Computed densities of crystals that contain copper

For 11 crystals that contain copper we calculated the densities with r2SCAN0 in the unnamed code, and the table collects the results. Unlike the other columns, the mean atomic mass is fixed by the formula alone.

| crystal | mean atomic mass (u) | density (g/cm³) |
|---|---|---|
| Cu2O (Pn-3m) | 47.7 | 6.189 |
| ZnCuAgSiS4 (I-4) | 49.1 | 4.212 |
| TiZnCuAgS4 (I-4) | 51.6 | 4.213 |
| Cu8SeO3 (F-43m) | 52.9 | 5.756 |
| ZnCuAgGeS4 (I-4) | 54.7 | 4.548 |
| Cu4SeO (P-43m) | 58.2 | 5.537 |
| ZnCuAgSnS4 (I-4) | 60.5 | 4.710 |
| Cu8Se3O (F-43m) | 63.4 | 5.087 |
| Cu2Se (Pn-3m) | 68.7 | 4.862 |
| ZnCu2SnSe3S (Cm) | 72.5 | 5.427 |
| Ga3CuAs2Se2 (P-4m2) | 72.6 | 5.456 |

Knowing the density of a crystal here doesn't let you guess its mean atomic mass. There is no clear pattern between them. The density increases steadily in ZnCuAgSiS4 4.212 g/cm³, ZnCuAgGeS4 4.548 g/cm³, ZnCuAgSnS4 4.710 g/cm³, where one element steps down its group in the periodic table.